Collected here are the Poisson's ratio, lattice parameter a and Debye temperature of 6 crystals of space group Im-3m that contain iron, as obtained from PET-OMat-S calculations in UPET.

```
crystal      Poisson's ratio   a (Å)  elastic Debye temperature (K)
La4AlFe3O12             0.07  7.8154                            541
Ti4Fe3Co                0.31  5.9195                            485
La4Al3FeO12             0.23  7.6410                            622
Ga4Fe                   0.28  5.5731                            340
Ga4FeIr3                0.32  6.0394                            342
Ti4FeCo3                0.32  5.9462                            441
```

With 7.8154 Å, La4AlFe3O12 shows the largest lattice parameter a of the set, whereas Ga4Fe, at 5.5731 Å, shows the smallest lattice parameter a. In most cases, a crystal with a larger lattice parameter a also has a higher Debye temperature. Against this trend, Ga4FeIr3 has a larger lattice parameter a than Ti4Fe3Co (6.0394 Å and 5.9195 Å), but a Debye temperature that is lower, 342 K as opposed to 485 K.